# Crystals that contain antimony: formation energy, density and maximum zone-centre phonon frequency without LO shift

We calculate the formation energy, density and maximum zone-centre phonon frequency without LO shift of 6 crystals that contain antimony. We use PET-OMat-S and run the calculations in UPET. The table below shows the results. We cannot tell from these calculations whether all the crystals can be made. Some of them are so far only on paper.

```
crystal             formation energy (eV/atom)  density (g/cm³)  max. phonon at Γ, no LO shift (cm⁻¹)
Mn3PtRu2Sb3 (P3m1)                       −0.09              9.0                                 200.8
GaSb2AsP2 (Imm2)                          0.20              4.6                                 305.6
Al3In2Sb4P (R3m)                         −0.14              4.5                                 403.8
BSbP2 (P3m1)                              0.22              4.2                                 635.3
AlIn4Sb2N3 (R3m)                         −0.12              6.2                                 726.4
Al6SbN5 (P3m1)                           −1.12              3.7                                 796.2
```

The table shows a trend. The density is usually lower in crystals whose maximum zone-centre phonon frequency without LO shift is higher. An exception is AlIn4Sb2N3 against Al3In2Sb4P: AlIn4Sb2N3 has the higher maximum zone-centre phonon frequency without LO shift of the two (726.4 cm⁻¹ against 403.8 cm⁻¹), yet its density of 6.2 g/cm³ is higher than that of Al3In2Sb4P (4.5 g/cm³). Group the crystals. Those that contain phosphorus (3 of them) average 4.4 g/cm³ in density. The remaining ones average 6.3 g/cm³.